Calculated density and product of resistivity and mean free path for crystals that contain lanthanum

Table of density and product of resistivity and mean free path for 9 crystals that contain lanthanum. The calculations were done in the unnamed plane-wave code with PBEsol.

| crystal | structure | density (g/cm³) | resistivity × mean free path (×10⁻¹⁶ Ω m²) |
|---|---|---|---|
| LaAl2Sb2 | P-3m1 | 5.55 | 13.43 |
| LaZn3 | Cu3Au type | 6.63 | 11.32 |
| La3InO | Pm-3m | 7.22 | 17.23 |
| LaRh2Si2 | I4/mmm | 7.77 | 14.41 |
| LaGa3Rh | I4mm | 7.77 | 11.53 |
| LaAg3B2 | P6/mmm | 8.64 | 10.61 |
| LaPt2B2C | I4/mmm | 11.78 | 12.44 |
| LaIr2 | cubic Laves | 15.60 | 31.58 |
| LaPt5 | P6/mmm | 16.87 | 10.63 |

Of all crystals in the table, LaPt5 has the highest density (16.87 g/cm³) and LaAl2Sb2 the lowest density (5.55 g/cm³). In this table, product of resistivity and mean free path and density don't show any clear relation.